Values: minimum direct gaps of 11 crystals of space group R3m, obtained from PBE calculations run in GPAW. The geometries come from an earlier relaxation with PBEsol. The mean atomic mass is not a calculated result but follows from the formula.

| crystal | minimum direct gap (eV) | mean atomic mass (u) |
|---|---|---|
| Hf2NiPtSn2 | 1.1 | 141.4 |
| LaTlAsCl | 2.1 | 113.4 |
| Zr2NiPtSn2 | 1.0 | 112.3 |
| Ti2NiPtSn2 | 1.0 | 97.8 |
| ZnPbSeS | 1.5 | 95.9 |
| NaBiSeS | 1.5 | 85.8 |
| InAgPt3O8 | 0.8 | 72.0 |
| GaAlAs2 | 0.9 | 61.6 |
| Ga2AsP | 1.1 | 61.3 |
| InAlN2 | 0.9 | 42.5 |
| MgAlGa3CdO8 | 2.6 | 35.8 |

Sorting by mean atomic mass gives no clear order in minimum direct gap. Not all of these crystals need be makeable: such calculations do not show this, and some exist only on paper.